Calculated values of density of states near the Fermi level and maximum atomic spin moment: point defects in crystals that contain manganese

Listed here are 14 point defects in crystals that contain manganese together with their density of states near the Fermi level and maximum atomic spin moment, as calculated in VASP at the PBE level. All structures used here had previously been relaxed with PBEsol.

```
crystal    crystal structure                             defect  DOS within 0.4 eV of the Fermi level (states/eV per atom)  max. spin moment of an atom (μB)
LiMg6MnO8             P4/mmm          H-doped, cell of 32 atoms                                                       0.08                              4.03
MnInO3              P6_3/mmc         Sn-doped, cell of 30 atoms                                                       0.16                              3.86
MnTe               NiAs type  Te interstitial, cell of 37 atoms                                                       0.55                              3.76
MnNi2Sb              Heusler         Sn-doped, cell of 32 atoms                                                       0.57                              3.50
MnTe2                   Pa-3         Bi-doped, cell of 24 atoms                                                       0.79                              3.31
Mn2PtRuP2             Pmn2_1                             25% Co                                                       0.50                              3.07
MnBe2Co              Heusler         Ru-doped, cell of 32 atoms                                                       0.46                              2.72
MnFe2Co                 P4mm                             25% Ti                                                       0.80                              2.57
MnNiP                  P-62m         As-doped, cell of 27 atoms                                                       0.64                              2.37
MnB2                  P6/mmm         Hf-doped, cell of 24 atoms                                                       0.33                              2.29
VMnCS                   P3m1                            12.5% N                                                       0.71                              2.19
MnCoGe2               P6/mmm         Ir-doped, cell of 36 atoms                                                       0.63                              1.95
Mn3Sn               P6_3/mmc         Pb-doped, cell of 24 atoms                                                       1.04                              1.72
TaMn2               P6_3/mmc         Mg-doped, cell of 36 atoms                                                       1.29                              0.87
```

- There is a broad tendency for the density of states near the Fermi level to fall as the maximum atomic spin moment rises, with some exceptions.
- The tendency does not hold for Bi-doped MnTe2 and Hf-doped MnB2. Although Bi-doped MnTe2 has a larger maximum atomic spin moment (3.31 μB, against 2.29 μB for Hf-doped MnB2), its density of states near the Fermi level of 0.79 states/eV per atom is higher than the 0.33 states/eV per atom of Hf-doped MnB2.
- The maximum atomic spin moment ranges from 0.87 μB for Mg-doped TaMn2 to 4.03 μB for H-doped LiMg6MnO8.